**The effective hole mass and effective electron mass of crystals of four elements from calculation**

Below are the effective hole mass and effective electron mass of 14 crystals of four elements. They were calculated, not measured. The method was PBE, and the program was CP2K. The crystal structures had been relaxed with LDA before these calculations. The mean atomic mass was taken from the formula. The calculations do not affect it.

| crystal | hole mass (mₑ) | electron mass (mₑ) | mean atomic mass (u) |
|---|---|---|---|
| V2MnInO8 (C2/m) | 1.63 | 6.895 | 33.3 |
| TaNbH2O6 (R32) | 0.79 | 0.550 | 37.2 |
| ZrTiGe2O6 (P4mm) | 0.63 | 0.435 | 38.0 |
| Sr3Ti2SnO9 (P-3m1) | 1.09 | 1.051 | 41.4 |
| TaAlGe2O6 (Fm-3m) | 0.41 | 0.276 | 44.9 |
| LaLuAl2O6 (I-42m) | 1.04 | 0.639 | 46.4 |
| Ta2VSbO10 (Pm) | 1.80 | 0.831 | 49.6 |
| Al2Ga2In3P7 (R3m) | 0.25 | 0.132 | 53.9 |
| Hf2GeSnO8 (Immm) | 1.65 | 0.350 | 56.4 |
| TiSnPb2O6 (P4mm) | 0.54 | 0.477 | 67.7 |
| Hf3GeSn4N8 (Pm) | 0.59 | 0.448 | 74.7 |
| NaLiZn3Te4 (P-43m) | 0.24 | 0.102 | 81.8 |
| ZrHfPb2S6 (Pmc2_1) | 0.56 | 0.666 | 87.6 |
| TaPb2BiO6 (I4/m) | 0.45 | 0.367 | 90.0 |

Where the effective hole mass is larger, the effective electron mass is mostly larger too. Compare Hf2GeSnO8 with ZrHfPb2S6. Hf2GeSnO8 has the larger effective hole mass of the two, 1.65 mₑ against 0.56 mₑ. Its effective electron mass is still smaller, 0.350 mₑ against 0.666 mₑ. This pair is an exception. V2MnInO8 has the largest effective electron mass of the table, 6.895 mₑ. NaLiZn3Te4 has the smallest, 0.102 mₑ. V2MnInO8 and Hf2GeSnO8 are close in effective hole mass, with 1.63 mₑ and 1.65 mₑ. They are far apart in effective electron mass, with 6.895 mₑ and 0.350 mₑ.